### Calculated phonon-limited resistivity at 300 K, Drude plasma energy and longitudinal speed of sound of crystals that contain platinum

For 7 crystals that contain platinum, the phonon-limited resistivity at 300 K, Drude plasma energy and longitudinal speed of sound given in the table were obtained from PBEsol calculations performed with the unnamed plane-wave code.

| crystal | structure | resistivity from phonons at 300 K (μΩ cm) | Drude plasma energy (eV) | longitudinal speed of sound (km/s) |
|---|---|---|---|---|
| NbPtRu2 | P4/mmm | 12.0 | 6.021 | 6.155 |
| Al2PtMo | P4/mmm | 23.3 | 4.688 | 5.341 |
| LaPt2 | cubic Laves | 27.7 | 3.021 | 4.157 |
| PtSnSb | Pmn2_1 | 20.5 | 4.773 | 3.794 |
| PtRu2 | CdI2 type | 9.4 | 8.072 | 5.882 |
| NiPtMo2 | Pmm2 | 19.7 | 4.984 | 5.836 |
| AlAgPtRu | F-43m | 24.0 | 4.866 | 4.787 |

Among the crystals in the table, NbPtRu2 has the highest longitudinal speed of sound (6.155 km/s), whereas PtSnSb has the lowest (3.794 km/s). In general, a higher longitudinal speed of sound goes along with a higher Drude plasma energy in this set. For NbPtRu2 and PtRu2 the tendency does not hold. With 6.155 km/s, the longitudinal speed of sound of NbPtRu2 is higher than the 5.882 km/s of PtRu2, yet its Drude plasma energy, 6.021 eV, is lower than 8.072 eV. A similar longitudinal speed of sound, 5.882 km/s for PtRu2 and 5.836 km/s for NiPtMo2, does not imply a similar Drude plasma energy: the values are 8.072 eV and 4.984 eV. Averaged over the 3 crystals that contain ruthenium, the longitudinal speed of sound is 5.608 km/s, compared with 4.782 km/s for the others.